For 10 sulfur vacancies in crystals that contain sulfur, the maximum shift of a host atom, maximum gap near the Fermi level and outward shift of the neighbours were obtained from LDA calculations carried out in GPAW, and the results are compiled below.

| crystal | crystal structure | defect | max. shift of a host atom (Å) | max. gap near the Fermi level (eV) | mean outward shift of neighbours (Å) |
|---|---|---|---|---|---|
| Zn2Cd2SeS3 | Pmm2 | S vacancy (next to 2 Cd and 2 Zn), cell of 31 atoms | 0.636 | 1.6 | -0.220 |
| HfS2 | – | S vacancy, sheet, cell of 35 atoms | 0.374 | 1.2 | 0.374 |
| HfSeS | – | S vacancy, sheet, cell of 35 atoms | 0.398 | 0.8 | 0.397 |
| Cd6Te2SeS3 | P3m1 | S vacancy (site 3 of 3), cell of 35 atoms | 0.890 | 0.2 | -0.365 |
| MoS2 | – | S vacancy, sheet, cell of 35 atoms | 0.068 | 1.0 | -0.010 |
| SiGe3Se4S4 | P1 | S vacancy (site 4 of 4), cell of 35 atoms | 0.572 | 1.1 | -0.320 |
| Zn3CdSe3S | R3m | S vacancy, cell of 31 atoms | 1.079 | 1.7 | -0.222 |
| AlGa2InS6 | R3 | S vacancy (site 2 of 2), cell of 29 atoms | 1.016 | 1.0 | -0.051 |
| ZrS2 | – | S vacancy, sheet, cell of 35 atoms | 0.386 | 1.2 | 0.385 |
| Li2S | antifluorite | S vacancy, cell of 47 atoms | 0.008 | 1.8 | 0.004 |

For the crystals considered here, maximum shift of a host atom and maximum gap near the Fermi level vary largely independently of each other. The maximum gaps near the Fermi level range from 0.2 eV for the S vacancy in Cd6Te2SeS3 to 1.8 eV for the S vacancy in Li2S.